The table lists mean nearest-neighbour distance, elastic constant C44 and transverse speed of sound for 10 crystals with the rock-salt structure, calculated with LDA in SIESTA 5.4.2.

```
crystal  mean nearest-neighbour distance (Å)  C44 (GPa)  transverse speed of sound (km/s)
SnSb                                   3.038         18                              2.07
MgTe                                   2.943         32                              2.63
YSe                                    2.830         15                              2.48
CdSe                                   2.800         28                              2.26
GeS                                    2.670         37                              3.54
TiAs                                   2.552         42                              3.37
ZrN                                    2.266        125                              4.69
NbC                                    2.217        183                              5.35
CuO                                    2.065         55                              2.84
CrN                                    2.002         70                              4.06
```

In most pairs of crystals, the one with the higher elastic constant C44 has the smaller mean nearest-neighbour distance. The comparison of ZrN with CuO runs against the tendency: the elastic constant C44 of ZrN is higher (125 GPa against 55 GPa), whereas its mean nearest-neighbour distance is larger (2.266 Å against 2.065 Å). Among these crystals, SnSb has the largest mean nearest-neighbour distance, 3.038 Å, and CrN has the smallest, 2.002 Å.